The values in the table were obtained from r2SCAN calculations in GPAW and cover the minimum direct gap, ionisation energy and electron affinity of 12 sheets that contain sulfur. The calculations started from crystal structures that had been relaxed with r2SCAN+D3(BJ).

| crystal | form | minimum direct gap (eV) | ionisation energy (eV) | electron affinity (eV) |
|---|---|---|---|---|
| MoS2 | 2 layers | 1.772 | 5.7 | 4.4 |
| NbSeSBr2 | 2 layers | 1.365 | 5.7 | 4.4 |
| MnS2 | 2 layers | 0.631 | 5.9 | 5.3 |
| W3MoS8 | single layer | 1.894 | 6.0 | 4.1 |
| GeSnS4 | 3 layers | 1.838 | 6.1 | 4.6 |
| Pt2SnSe4S2 | single layer | 1.990 | 6.3 | 4.3 |
| PtSnS4 | single layer | 1.973 | 6.4 | 5.0 |
| GaS | single layer | 3.324 | 6.5 | 3.7 |
| HfS2 | single layer | 2.410 | 6.7 | 5.1 |
| ZrHfS4 | 2 layers | 1.482 | 6.7 | 5.2 |
| Hf2SnS6 | single layer | 2.007 | 6.9 | 5.5 |
| SnS2 | single layer | 2.230 | 7.1 | 5.1 |

In this set, the minimum direct gap was largest for GaS, with 3.324 eV, and smallest for MnS2, with 0.631 eV. On the whole, the ionisation energy was higher where the minimum direct gap was larger, although the tendency was not strict. Pt2SnSe4S2 did not follow this tendency. Its minimum direct gap was larger than that of ZrHfS4 (1.990 eV against 1.482 eV), yet its ionisation energy was lower, at 6.3 eV against 6.7 eV.